## Table of point defects in crystals that contain sulfur with their defect formation energy and gap between filled and empty levels

Here we compare 18 point defects in crystals that contain sulfur by their defect formation energy and gap between filled and empty levels. All values come from calculations with r2SCAN in the unnamed plane-wave code.

| crystal | crystal structure | defect | defect formation energy (eV) | gap between filled and empty levels (eV) |
|---|---|---|---|---|
| BaS2 | C2/c | O interstitial, cell of 25 atoms | -1.13 | 1.7 |
| ZrPtSn2Se4S4 | – | Sn-on-Se antisite (next to 1 Pt and 2 Sn), sheet, cell of 36 atoms | 1.34 | 0.7 |
| AgHgAsS3 | Cc | S vacancy (next to 2 Ag, 1 As and 1 Hg), cell of 35 atoms | 1.78 | 1.1 |
| Zn3Hg3Te2Se3S | P31m | Hg interstitial, cell of 37 atoms | 1.80 | 0.3 |
| SnPb5Se2S4 | Cmmm | Se vacancy (site 1 of 2), cell of 23 atoms | 2.31 | 0.0 |
| Y2CS | R-3m | Cu interstitial, cell of 29 atoms | 2.31 | 0.0 |
| RbInS2 | I4/mcm | S vacancy, cell of 31 atoms | 2.82 | 1.8 |
| PbSb2S3O3 | Cm | O vacancy (site 1 of 2), cell of 26 atoms | 2.91 | 1.2 |
| CaSO4 | Cmcm | O vacancy (site 1 of 2), cell of 47 atoms | 3.23 | 6.1 |
| CuIrGeS4 | Imma | S vacancy (next to 1 Cu, 1 Ge and 2 Ir), cell of 27 atoms | 3.30 | 0.7 |
| Zn5Te3S2 | R3m | Zn-on-Te antisite (site 3 of 3), cell of 30 atoms | 3.42 | 0.8 |
| In8TeSeS6 | Cm | In vacancy (site 3 of 6), cell of 31 atoms | 3.78 | 0.0 |
| Zn5Be2Se3S4 | R3m | Zn interstitial, cell of 57 atoms | 4.07 | 0.1 |
| Zn4SeS3 | P3m1 | S vacancy (site 3 of 3), cell of 31 atoms | 4.23 | 1.5 |
| Mg2TeS | P3m1 | S vacancy, cell of 35 atoms | 4.76 | 1.8 |
| Mg2ZrTiS6 | R3 | Mg vacancy (site 2 of 2), cell of 39 atoms | 5.47 | 0.0 |
| W2MoSeS5 | – | S-on-W antisite (next to 5 S and 1 Se), sheet, cell of 27 atoms | 6.08 | 0.4 |
| NbCu3S4 | P-43m | Nb vacancy, cell of 31 atoms | 6.22 | 0.0 |

The defect formation energy does not follow the gap between filled and empty levels in any clear way here. The calculations treat the defects as neutral and take the pure elements as the source and sink of exchanged atoms.